For 8 crystals of space group R-3m that contain sulfur, density, minimum optical phonon frequency and maximum zone-centre phonon frequency without LO shift were calculated with PET-MAD-S 1.6 using UPET. The results are given below. Mean atomic masses are derived from the formulas, not from the calculations.

| crystal | density (g/cm³) | mean atomic mass (u) | min. optical phonon at Γ (cm⁻¹) | max. phonon at Γ, no LO shift (cm⁻¹) |
|---|---|---|---|---|
| Mg2SeS | 3.475 | 40 | 140 | 349 |
| MgAu4S6 | 5.779 | 91 | −61 | 339 |
| Sc2GeS | 4.145 | 49 | 191 | 283 |
| Ge4SeS3 | 4.710 | 58 | −136 | 260 |
| Zn2SeS | 5.752 | 60 | −71 | 241 |
| Pb4SeS3 | 7.591 | 125 | 34 | 238 |
| Cd2SeS | 6.478 | 84 | 57 | 227 |
| Hg2SeS | 9.437 | 128 | −122 | 196 |

Maximum zone-centre phonon frequency without LO shift and density tend to move in opposite directions here. Crystals with a higher maximum zone-centre phonon frequency without LO shift mostly show a lower density. Compared with Ge4SeS3, MgAu4S6 has a higher maximum zone-centre phonon frequency without LO shift (339 cm⁻¹ against 260 cm⁻¹) but a higher density (5.779 g/cm³ against 4.710 g/cm³), contrary to the tendency.

The maximum zone-centre phonon frequency without LO shift ranges from 196 cm⁻¹ for Hg2SeS to 349 cm⁻¹ for Mg2SeS. Going down the group in Zn2SeS 241 cm⁻¹, Cd2SeS 227 cm⁻¹, Hg2SeS 196 cm⁻¹, the maximum zone-centre phonon frequency without LO shift becomes smaller each time. In the phonon table, negative frequencies stand for imaginary ones. An imaginary frequency means that the structure is not stable in this form.